Density and volume per atom of crystals of space group R3m that contain nitrogen, calculated

We calculated density and volume per atom for 11 crystals of space group R3m that contain nitrogen. The runs used PET-OMat-S in UPET 0.3.1. Results are in the table. Mean atomic mass comes from the chemical formula, not from the calculations.

```
crystal,density (g/cm³),mean atomic mass (u),volume per atom (Å³)
Al2GaB2N5,3.97,22,9.01
Hf2Ti2NbN5,9.53,62,10.73
NbMoCN,8.17,54,10.92
Al2In2BN5,5.13,36,11.79
Y3Sc2Al2N7,5.03,36,11.99
Sc5B2N7,3.31,25,12.36
Al2In3N5,5.63,47,13.82
Li2Cd2PN,4.89,47,16.06
Ga4As2PN,4.94,59,19.92
BaHfN2,7.07,86,20.19
In4SbP2N,5.28,82,25.81
```

Sorting by density roughly sorts by mean atomic mass too. A higher density mostly means a higher mean atomic mass. An exception: NbMoCN has a higher density than In4SbP2N (8.17 g/cm³, 5.28 g/cm³), but a lower mean atomic mass (54 u, 82 u). The volume per atom of In4SbP2N is 25.81 Å³. For NbMoCN it is 10.92 Å³. This is why In4SbP2N is less dense, even with heavier atoms. Density equals mean atomic mass divided by volume per atom. The 3 crystals that contain boron have a mean density of 4.14 g/cm³. The others average 6.32 g/cm³.